# Elastic constant C12 and volume per atom for a set of crystals of space group P6_3mc

For 7 crystals of space group P6_3mc, the table gives elastic constant C12 and volume per atom as calculated with PBEsol in VASP.

```
crystal   C12 (GPa)  volume per atom (Å³)
NbNiGe        137.4                  14.1
CsSnAs         18.4                  34.9
MoN           205.1                   9.8
BeAuSb         74.5                  19.6
TaGaC2        130.2                  13.2
CdHgS2         53.3                  25.2
Ga4SbAs3       41.5                  24.1
```

MoN has the highest elastic constant C12, 205.1 GPa, and CsSnAs the lowest, 18.4 GPa. In most cases, the crystals with the higher elastic constant C12 have the smaller volume per atom. Exceptions exist. For NbNiGe, the elastic constant C12 is 137.4 GPa and the volume per atom 14.1 Å³, for TaGaC2 they are 130.2 GPa and 13.2 Å³, so the elastic constant C12 of NbNiGe is higher while its volume per atom is larger.